# Volume per atom and band gap for crystals that contain sulfur

The table gives volume per atom and band gap for 9 crystals that contain sulfur, calculated with LDA in GPAW. Mean atomic mass is taken from the formula rather than calculated.

```
crystal,volume per atom (Å³),mean atomic mass (u),band gap (eV)
Cd2Hg3PbSe3S3 (P31m),27.22,113.91,0.32
SnPbTeS (P4/mmm),27.99,121.39,0.00
Zr3HfPb4S12 (Pm),22.19,83.28,0.91
MgZnCd2S4 (P3m1),21.90,55.34,1.56
Mg2CdS3 (I-4m2),22.45,42.87,2.36
GaS (P-6m2),20.78,50.89,1.34
MgS (P6_3mc),21.84,28.18,3.35
Re2TeSeS2 (P3m1),18.83,107.19,0.00
W3MoS8 (P-6m2),17.04,75.33,0.76
```

The 3 crystals that contain magnesium have a mean band gap of 2.42 eV. The others average 0.56 eV. Crystals with a larger band gap mostly have a lower mean atomic mass. Cd2Hg3PbSe3S3 goes against this. Its band gap is larger than that of Re2TeSeS2 (0.32 eV against 0.00 eV), yet its mean atomic mass is higher (113.91 u against 107.19 u).